# Calculated shear modulus, Grüneisen parameter and longitudinal speed of sound for crystals that contain antimony

For 9 crystals that contain antimony, the shear modulus, Grüneisen parameter and longitudinal speed of sound were calculated with PBEsol. The calculations were done in VASP. The table shows the results.

```
crystal        structure  shear modulus (GPa)  Grüneisen parameter at 300 K  longitudinal speed of sound (km/s)
NiSbS              P2_13                   60                         1.514                                5.26
Al3InSb4             R3m                   26                         0.531                                4.31
Ga2InSbAs2         I-4m2                   32                         0.714                                4.27
K2Mg2SbP            Imma                   16                         1.180                                4.13
AlIn2Sb2As         I-4m2                   25                         0.560                                4.00
LuPtSb      half-Heusler                   55                         1.791                                3.95
In2SbP              P3m1                   23                         0.609                                3.92
KNa3Mg4Sb4          I4mm                   15                         1.399                                3.73
NaSbTe2             R-3m                   18                         1.491                                3.19
```

- Knowing the Grüneisen parameter of a crystal in this table does not help much to guess its longitudinal speed of sound.
- In Grüneisen parameter, NiSbS and NaSbTe2 are very close, at 1.514 and 1.491. In longitudinal speed of sound, they are far apart, at 5.26 km/s and 3.19 km/s.
- The 4 crystals that contain indium have a mean Grüneisen parameter of 0.604. The other crystals have a mean Grüneisen parameter of 1.475.